# Calculated Debye temperature, bulk modulus and lattice parameter a of crystals of space group I-42d that contain tellurium

This page collects Debye temperature, bulk modulus and lattice parameter a for 11 crystals of space group I-42d that contain tellurium. All values come from PET-OMat-S calculations in UPET.

```
crystal	elastic Debye temperature (K)	bulk modulus (GPa)	a (Å)
Zn2TeSe	235.3	47.95	5.9648
AlCuTe2	223.7	49.99	6.0909
Ga2SnTe	203.3	35.28	6.2830
LiAlTe2	196.2	27.99	6.3996
In2GeTe	192.7	34.44	6.4664
LiGaTe2	189.3	26.78	6.4030
AlAgTe2	187.6	42.22	6.4183
GaAgTe2	175.9	39.91	6.4263
MgHgTe2	150.6	34.71	6.5592
LiInTe2	142.8	22.65	6.5473
Tl2GeTe	141.8	28.23	6.6165
```

Crystals with a higher Debye temperature mostly have a smaller lattice parameter a. Compare In2GeTe with AlAgTe2: In2GeTe has the higher Debye temperature, 192.7 K against 187.6 K, while its lattice parameter a of 6.4664 Å is larger than the 6.4183 Å of AlAgTe2. The lattice parameter a ranges from 5.9648 Å for Zn2TeSe to 6.6165 Å for Tl2GeTe.